**Surface energy, mean nearest-neighbour distance and work function of films with (110) faces**

The table lists the surface energy, mean nearest-neighbour distance and work function of 9 films with (110) faces, calculated with PBEsol in Quantum ESPRESSO 7.5.

```
crystal       crystal structure    film  surface energy (J/m²)  mean nearest-neighbour distance (Å)  work function (eV)
NiPtRu2(110)               Pmmm   4.3 Å                   2.22                                 2.51               5.388
CoSi2(110)             fluorite   5.6 Å                   1.96                                 2.28               4.962
TeSe(110)                P4/mmm  11.5 Å                   0.25                                 2.84               4.902
Al2CoRu(110)             P4/mmm   4.1 Å                   2.59                                 2.43               4.812
Al3Cu(110)               P4/mmm   5.9 Å                   1.31                                 2.62               4.553
RuMoSi(110)        half-Heusler   8.1 Å                   2.69                                 2.41               4.452
LiAl2Rh(110)            Heusler   6.4 Å                   1.53                                 2.54               4.249
Ti2N(110)              I4_1/amd   4.4 Å                   3.00                                 1.95               3.326
YPbPS(110)               P4/mmm   8.6 Å                   0.56                                 2.80               3.258
```

No crystal in the table exceeds the mean nearest-neighbour distance of TeSe(110), which is 2.84 Å, and none falls below that of Ti2N(110), which is 1.95 Å. Sorted by surface energy, the crystals fall roughly into the reverse order by mean nearest-neighbour distance. A higher surface energy usually comes with a smaller mean nearest-neighbour distance. The tendency does not hold for Al2CoRu(110) and CoSi2(110). The surface energy of Al2CoRu(110), 2.59 J/m², is higher than that of CoSi2(110), 1.96 J/m², but its mean nearest-neighbour distance, 2.43 Å, is larger than the 2.28 Å of CoSi2(110).